### Band gap and formation energy calculated for crystals of space group Cc

The following table gives band gap and formation energy for 8 crystals of space group Cc. The values were obtained with PBEsol, as implemented in VASP 6.6.1. Only the chemical formula is needed for the mean atomic mass, so it is not a result of the calculations.

| crystal | mean atomic mass (u) | band gap (eV) | formation energy (eV/atom) |
|---|---|---|---|
| MgInSiN3 | 34.9 | 2.0 | -0.866 |
| Ga3AsP2 | 57.7 | 1.3 | -0.371 |
| AlSbAsP | 63.7 | 0.0 | -0.078 |
| Cd4Te3Se | 113.9 | 0.5 | -0.411 |
| In3AsP2 | 80.2 | 0.2 | -0.198 |
| Ga4BiSb3 | 106.6 | 0.0 | -0.059 |
| ZnHg2Te3 | 141.6 | 0.0 | -0.224 |
| Al3AsP2 | 36.3 | 1.4 | -0.525 |

In general, the formation energy is lower where the band gap is larger. The tendency fails for Ga3AsP2 and Cd4Te3Se. Although Ga3AsP2 has the larger band gap, 1.3 eV against 0.5 eV, its formation energy of -0.371 eV/atom is higher than the -0.411 eV/atom of Cd4Te3Se. The series Al3AsP2 -0.525 eV/atom, Ga3AsP2 -0.371 eV/atom, In3AsP2 -0.198 eV/atom differs in one element only, taken down its group, and the formation energy increases throughout.